This entry records elastic constant C11, linear thermal expansion coefficient at 300 K, heat capacity at 300 K and elastic constant C44 for 9 crystals of three elements. None of the values are measured: each comes from a PET-OMAD-S calculation in UPET.

\begin{tabular}{lrrrrr}
\hline
crystal & structure & C11 (GPa) & linear thermal expansion at 300 K (×10⁻⁶/K) & isobaric heat capacity at 300 K (J/(K·mol of atoms)) & C44 (GPa) \\
\hline
NaLiS & half-Heusler & 72 & 33.3 & 24.1 & 7.59 \\
ZrSnS4 & I-4 & 18 & 28.9 & 23.0 & 9.73 \\
NaInSi & P4/nmm & 53 & 24.4 & 24.6 & 13.24 \\
Li2InAg & F-43m & 58 & 23.8 & 23.6 & 36.40 \\
LuTlTe2 & R-3m & 52 & 14.1 & 25.0 & 28.31 \\
NaScO2 & R-3m & 268 & 13.8 & 20.6 & 47.92 \\
HfSiO & P4/nmm & 314 & 11.9 & 21.6 & 87.04 \\
PbSb2O6 & P-31m & 215 & 6.9 & 19.4 & 36.63 \\
YScN2 & P3m1 & 193 & 5.4 & 19.8 & 106.04 \\
\hline
\end{tabular}

- Linear thermal expansion coefficient at 300 K runs from 5.4 ×10⁻⁶/K for YScN2 up to 33.3 ×10⁻⁶/K for NaLiS.
- On the whole, crystals with a higher elastic constant C44 have a smaller linear thermal expansion coefficient at 300 K. The tendency is not without exceptions.
- It does not hold for Li2InAg against LuTlTe2: elastic constant C44 36.40 GPa against 28.31 GPa, but linear thermal expansion coefficient at 300 K 23.8 ×10⁻⁶/K against 14.1 ×10⁻⁶/K, so the linear thermal expansion coefficient at 300 K of Li2InAg is larger.
- With an elastic constant C44 of 36.40 GPa, Li2InAg is very near PbSb2O6 at 36.63 GPa. The linear thermal expansion coefficient at 300 K is another matter: 23.8 ×10⁻⁶/K against 6.9 ×10⁻⁶/K.